We calculated lattice parameter a, elastic constant C12, density and formation energy for 10 crystals of space group P-6m2 that contain lead. The runs used SevenNet-0 in SevenNet. Results are in the table.

| crystal | a (Å) | C12 (GPa) | density (g/cm³) | formation energy (eV/atom) |
|---|---|---|---|---|
| Co4GePb | 4.221 | 307.9 | 10.7 | 0.2489 |
| Rh6GePb | 5.637 | 242.7 | 12.1 | -0.0712 |
| LiSc4Pb | 5.127 | 66.7 | 4.6 | -0.1246 |
| Zr4AlPb | 5.040 | 101.4 | 7.5 | -0.2545 |
| Sc4AgPb | 5.072 | 79.1 | 6.0 | -0.3057 |
| Sc4ZnPb | 5.048 | 81.5 | 5.5 | -0.3135 |
| Sc4CdPb | 5.115 | 68.7 | 5.9 | -0.3137 |
| CaNi4Si2Pb | 3.901 | 90.1 | 6.8 | -0.3735 |
| Sc4HgPb | 5.108 | 77.2 | 6.9 | -0.3761 |
| MgPbSeS | 3.971 | 50.1 | 5.9 | -0.8421 |

The elastic constant C12 ranges from 50.1 GPa for MgPbSeS to 307.9 GPa for Co4GePb. Crystals with a higher density mostly have a higher elastic constant C12 as well. Compare Sc4HgPb and Sc4ZnPb. Density: 6.9 g/cm³ and 5.5 g/cm³. Elastic constant C12: 77.2 GPa and 81.5 GPa. So Sc4HgPb has the higher density but the lower elastic constant C12. Sc4ZnPb 81.5 GPa, Sc4CdPb 68.7 GPa, Sc4HgPb 77.2 GPa: one element steps down its group, but the elastic constant C12 is not monotonic.